### Table of maximum gap near the Fermi level and distance to the site's neighbours for point defects in crystals that contain indium

Calculations with r2SCAN, performed in VASP, provide the maximum gap near the Fermi level and distance to the site's neighbours of the 20 point defects in crystals that contain indium tabulated below.

| crystal | crystal structure | defect | max. gap near the Fermi level (eV) | mean distance to neighbours (Å) |
|---|---|---|---|---|
| Al2InP3 | P3m1 | Sn-doped, cell of 24 atoms | 1.07 | 2.570 |
| AlInAsP | Pmm2 | Mg-doped, cell of 32 atoms | 1.54 | 2.552 |
| AlIn3As2P2 | Pmm2 | 16.7% Hg | 0.77 | 2.592 |
| Sc3AlInN5 | Cm | Ga-doped, cell of 30 atoms | 1.85 | 2.211 |
| Al2GaIn5N8 | Cm | 10% Ge | 0.91 | 1.937 |
| TaInO4 | P2/c | Ir-doped, cell of 24 atoms | 1.72 | 1.986 |
| YScInN3 | C2/m | 25% Ge | 1.32 | 2.289 |
| GaIn4P5 | Imm2 | 10% Se | 0.94 | 2.723 |
| AlInAs2 | R3m | Sn-doped, cell of 32 atoms | 0.33 | 2.698 |
| ScInO3 | R-3 | 8.33% Cl | 2.78 | 2.735 |
| Ga3InAs4 | P3m1 | P-doped, cell of 48 atoms | 0.33 | 2.410 |
| Y2Sc2InN5 | R-3m | 20% Se | 0.65 | 2.715 |
| InAgS2 | I-42d | 25% Zn | 0.59 | 2.373 |
| InAlN2 | P3m1 | Zn-doped, cell of 32 atoms | 1.22 | 2.021 |
| Al5InSb6 | Pm | Sn-doped, cell of 24 atoms | 1.12 | 2.668 |
| AlIn5N6 | R3 | 8.33% O | 0.23 | 2.169 |
| Sc4InN5 | R-3m | S-doped, cell of 30 atoms | 0.88 | 2.504 |
| In2O3 | R-3c | 8.33% N | 1.00 | 2.243 |
| AlInO3 | R3m | 25% Ge | 2.67 | 1.961 |
| YSc2In2N5 | R3m | 16.7% Zr | 1.03 | 2.261 |

Comparing the columns for maximum gap near the Fermi level and distance to the site's neighbours reveals no consistent trend. A comparison of group means shows that the 4 crystals that contain oxygen average 2.04 eV in maximum gap near the Fermi level, and the others 0.92 eV. The largest maximum gap near the Fermi level in the table belongs to ScInO3 with 8.33% Cl (2.78 eV), whereas the smallest maximum gap near the Fermi level is found for AlIn5N6 with 8.33% O (0.23 eV).